Density of states near the Fermi level and work function of films with (110) faces

Table entries give the density of states near the Fermi level and work function for 20 films with (110) faces. These values come from WC calculations carried out in GPAW 26.7.0. Each crystal structure had first been relaxed using PBEsol.

| crystal | crystal structure | film | DOS within 0.2 eV of the Fermi level (states/eV per atom) | work function (eV) |
|---|---|---|---|---|
| ZrN(110) | rock salt | 8.0 Å | 0.487 | 2.78 |
| TaNbC2(110) | P4/mmm | 4.4 Å | 0.390 | 3.41 |
| LiIn4Au(110) | – | 9 Å, Li at the surface | 0.494 | 3.69 |
| ScAl(110) | CsCl type | 21.3 Å | 0.516 | 3.70 |
| TaVC2(110) | P4/mmm | 10.8 Å | 0.516 | 3.96 |
| ZrAuPd(110) | – | 10 Å, Pd at the surface | 0.567 | 4.19 |
| ZrAu2(110) | – | 10 Å, Au at the surface | 0.501 | 4.46 |
| B7Sb2As5(110) | – | 12 Å, Sb at the surface | 0.062 | 4.49 |
| AlGaAu(110) | half-Heusler | 6.4 Å | 0.376 | 4.54 |
| Co(110) | fcc | 8.6 Å | 1.117 | 4.55 |
| WP(110) | I4_1md | 3.4 Å | 1.052 | 4.56 |
| Al2NiCu(110) | P4/mmm | 10.2 Å | 0.352 | 4.73 |
| MnZn(110) | CsCl type | 10.4 Å | 0.793 | 4.74 |
| AlGaRu2(110) | P4/mmm | 8.4 Å | 0.977 | 4.74 |
| Si(110) | I4_1/amd | 21.9 Å | 0.387 | 4.79 |
| Zn2AgAu(110) | Heusler | 8.8 Å | 0.294 | 4.81 |
| WMoSi4(110) | Cmme | 5.9 Å | 0.445 | 4.90 |
| W(110) | bcc | 6.7 Å | 0.862 | 4.92 |
| Co3W2Si10(110) | – | 10 Å, W at the surface | 0.494 | 4.93 |
| MnFe3(110) | P4/mmm | 7.8 Å | 1.184 | 4.98 |

In this table, the density of states near the Fermi level and the work function show no clear relation.